I computed the substitution energy and density of states near the Fermi level of 6 nitrogen-doped crystals at the PBEsol level with SIESTA, and the table below summarizes the values.

\begin{tabular}{lrrrr}
\hline
crystal & crystal structure & defect & substitution energy (eV) & DOS within 0.4 eV of the Fermi level (states/eV per atom) \\
\hline
VWO4 & Cmmm & N-doped, cell of 24 atoms & 2.4 & 0.49 \\
Si7Ge & R-3m & N-doped, +0.8\% biaxial strain in the (0001) plane, cell of 32 atoms & 1.2 & 0.44 \\
SiC & Pmm2 & N-doped, cell of 48 atoms & 0.0 & 0.16 \\
Re2C & P6\_3/mmc & N-doped, cell of 24 atoms & -0.6 & 0.25 \\
Si4SnC & P3m1 & N-doped, −1.6\% biaxial strain in the (0001) plane, cell of 24 atoms & -1.0 & 0.29 \\
Si4GeC3 & P-43m & N-doped, cell of 32 atoms & -1.5 & 0.07 \\
\hline
\end{tabular}

Of the crystals in the table, N-doped VWO4 has the highest substitution energy (2.4 eV) and N-doped Si4GeC3 the lowest (-1.5 eV). Looking at the densities of states near the Fermi level and substitution energies together, a higher density of states near the Fermi level is mostly accompanied by a higher substitution energy. For N-doped Si4SnC and N-doped SiC, the trend is reversed: N-doped Si4SnC has the higher density of states near the Fermi level of the two (0.29 states/eV per atom and 0.16 states/eV per atom), but the substitution energy of N-doped Si4SnC (-1.0 eV) is lower than that of N-doped SiC (0.0 eV). The defect energies are for neutral defects, taking the pure elements as the source and sink of exchanged atoms.